Here are 11 films with (001) faces, each with its surface energy, mean nearest-neighbour distance, ionisation energy and minimum direct gap as calculated with r2SCAN+rVV10 in the unnamed plane-wave code.

| crystal | crystal structure | film | surface energy (J/m²) | mean nearest-neighbour distance (Å) | ionisation energy (eV) | minimum direct gap (eV) |
|---|---|---|---|---|---|---|
| BeO(001) | P4_2/mnm | 12.1 Å | 2.2 | 1.59 | 7.30 | 6.13 |
| ZrSiO4(001) | I4_1/a | 10.5 Å | 1.4 | 1.73 | 7.73 | 4.67 |
| ZnMoO4(001) | P2/c | 9.7 Å | 1.1 | 1.81 | 8.05 | 3.22 |
| MoPbO4(001) | I4_1/a | 12.0 Å | 0.5 | 1.89 | 7.20 | 2.91 |
| ZnGeO3(001) | Pnma | 10.0 Å | 1.7 | 1.90 | 7.33 | 2.16 |
| TaInO4(001) | P2/c | 5.2 Å | 1.6 | 1.90 | 7.21 | 3.39 |
| BaMoO4(001) | I4_1/a | 12.6 Å | 0.6 | 1.93 | 7.13 | 4.37 |
| TiO2(001) | I4_1/amd | 21.5 Å | 1.5 | 1.93 | 6.47 | 2.11 |
| NaMgF3(001) | Pnma | 8.0 Å | 0.9 | 2.00 | 8.41 | 6.70 |
| CdO(001) | rock salt | 9.4 Å | 1.0 | 2.34 | 5.00 | 1.71 |
| PbS(001) | rock salt | 12.1 Å | 0.3 | 2.71 | 4.64 | 1.69 |

The highest ionisation energy belongs to NaMgF3(001) (8.41 eV), the lowest ionisation energy to PbS(001) (4.64 eV). There is a clear tendency here. Where the ionisation energy is higher, the minimum direct gap is usually larger too.

ZnGeO3(001) and BaMoO4(001) run the other way. The ionisation energy of ZnGeO3(001), at 7.33 eV, is higher than the 7.13 eV of BaMoO4(001), yet the minimum direct gap of ZnGeO3(001) is smaller, at 2.16 eV against 4.37 eV. Compare BeO(001) and ZnGeO3(001). Their ionisation energy is nearly equal, 7.30 eV and 7.33 eV, while their minimum direct gap clearly differs, 6.13 eV and 2.16 eV.